### Films that contain silicon and their band gap and ionisation energy

The table lists the band gap and ionisation energy of 8 films that contain silicon. All values were calculated with LDA in VASP. The structures used here come from an earlier relaxation with PBE.

| crystal | crystal structure | film | band gap (eV) | ionisation energy (eV) |
|---|---|---|---|---|
| Si2GeC(100) | Pmn2_1 | 8.6 Å | 0.360 | 4.966 |
| SiGeO4(001) | P2_1 | 21.4 Å | 2.410 | 8.346 |
| SiGe(11-20) | P-3m1 | 9.9 Å, H-capped | 1.009 | 4.715 |
| Si3Sn(11-20) | R3m | 6.1 Å, H-capped | 1.373 | 4.958 |
| SiO2(100) | P4_32_12 | 10.2 Å | 2.116 | 7.443 |
| SiC(110) | zinc blende | 12.4 Å, H-capped | 1.753 | 5.205 |
| HfSiC2(11-20) | R3m | 8.3 Å | 0.691 | 4.070 |
| SiGe3(10-10) | P6_3mc | 10.4 Å, H-capped | 0.684 | 4.550 |

The largest band gap in the table belongs to SiGeO4(001), at 2.410 eV. The smallest belongs to Si2GeC(100), at 0.360 eV. Crystals with a higher ionisation energy mostly have a larger band gap as well. An exception is Si2GeC(100). Its ionisation energy of 4.966 eV is higher than the 4.715 eV of SiGe(11-20). Its band gap of 0.360 eV is smaller than the 1.009 eV of SiGe(11-20). The ionisation energy of Si2GeC(100) is 4.966 eV, close to the 4.958 eV of Si3Sn(11-20). Yet the band gap of Si2GeC(100) is 0.360 eV, while that of Si3Sn(11-20) is 1.373 eV.